In this example we look at 6 point defects in crystals that contain zirconium. For each of them the table gives the maximum shift of a host atom, defect formation energy and outward shift of the neighbours, all calculated with MACE-MPA-0 using MACE.

```
crystal     crystal structure                                                                        defect  max. shift of a host atom (Å)  defect formation energy (eV)  mean outward shift of neighbours (Å)
BaZrO3                   Cmmm  Ba-on-Zr antisite, +0.8% biaxial strain in the (110) plane, cell of 30 atoms                          1.362                          9.17                                  0.23
ZrCuSiP                P4/nmm                                                  Zr vacancy, cell of 31 atoms                          0.042                          4.42                                 −0.03
ZrFe4P2              P4_2/mnm                                           Fe-on-Zr antisite, cell of 28 atoms                          0.091                          3.67                                 −0.03
Zr2SN2               P6_3/mmc                                                   N vacancy, cell of 29 atoms                          0.087                          3.14                                  0.07
Zr3Hf2TiN6               P3m1                                                  Ti vacancy, cell of 47 atoms                          0.111                          2.94                                  0.10
ZrTiN2                   R-3m                                                  Zr vacancy, cell of 27 atoms                          0.133                          2.58                                  0.03
```

Of all the crystals listed, the Ba-on-Zr antisite in BaZrO3 has the highest defect formation energy (9.17 eV) and the Zr vacancy in ZrTiN2 the lowest (2.58 eV). It is worth checking whether the defect formation energy and the maximum shift of a host atom are related, but in this table there is no clear connection between them.

The defect energies shown are for neutral defects, with atoms exchanged with the pure elements.